Calculated bulk modulus, formation energy and elastic constant C44 of crystals that contain titanium

For 9 crystals that contain titanium, the bulk modulus, formation energy and elastic constant C44 were computed with PET-OMAD-S using UPET 0.3.1, and the results are collected in the following table. Unlike the other columns, the mean atomic mass is obtained directly from the composition. Calculations of this kind do not show whether all of these crystals can be made, and some of them exist only on paper.

```
crystal             bulk modulus (GPa)  formation energy (eV/atom)  mean atomic mass (u)  C44 (GPa)
TiRu5W4 (P4/mmm)                 287.4                       -0.04                   129        121
HfTiNb2C2N2 (P3m1)               262.0                       -1.17                    58         95
Ti3VC2N2 (R3m)                   261.7                       -1.33                    31        188
ScTi3N4 (Pm-3m)                  244.2                       -1.99                    31        154
Mg3TiB8 (P6/mmm)                 174.2                       -0.34                    17        110
TiTaAl5W (P4/mmm)                131.0                       -0.21                    68         87
TiCu (CsCl type)                 130.7                       -0.04                    56         64
Zr2TiNb3 (P-6m2)                 126.2                        0.17                    85          1
Ti6ZnSn (P-6m2)                  116.5                       -0.21                    59         68
```

A broad positive relation between bulk modulus and elastic constant C44 is observed: a higher bulk modulus mostly goes with a higher elastic constant C44. A counterexample is TiRu5W4, whose bulk modulus (287.4 GPa) is higher than that of Ti3VC2N2 (261.7 GPa) but whose elastic constant C44 (121 GPa) is lower than the value for Ti3VC2N2 (188 GPa). The bulk modulus hardly distinguishes HfTiNb2C2N2 from Ti3VC2N2, at 262.0 GPa and 261.7 GPa, whereas their elastic constants C44 differ markedly, 95 GPa against 188 GPa.